For 13 crystals that contain sulfur, the mean nearest-neighbour distance and band gap were calculated with r2SCAN+D4 using the unnamed code, and the results are collected below. The listed mean atomic mass derives from composition alone, not from the calculations.

```
crystal,mean atomic mass (u),mean nearest-neighbour distance (Å),band gap (eV)
Mg6Se5S (P-62m),48,2.6726,3.256
Na2H6SeSO10 (P1),16,1.3411,4.844
Ga4CdBi4S (R3m),126,2.6343,0.000
CdHgTeS (R3m),118,2.6125,0.000
H8C13S (P2/c),9,1.1836,2.614
Cu2S (P4_32_12),53,2.2657,0.934
H5C9SClO (P-1),12,1.2657,1.428
Mg5ZnS6 (R3),32,2.3949,3.878
CuInS2 (P6_3/mmc),61,2.2401,1.277
As2H2C9S2Cl2 (P-1),23,1.4547,0.932
Al4SbPS3 (P-6m2),40,2.4321,0.000
Ba4Cu2S3O3 (Cm),68,2.3272,0.251
Ga2TeS2 (I4_1md),66,2.3417,2.475
```

A higher mean atomic mass mostly goes with a larger mean nearest-neighbour distance, though not in every case. Exceptions exist. One is CuInS2, whose mean atomic mass of 61 u is higher than the 32 u of Mg5ZnS6, while its mean nearest-neighbour distance of 2.2401 Å is smaller than the 2.3949 Å of Mg5ZnS6.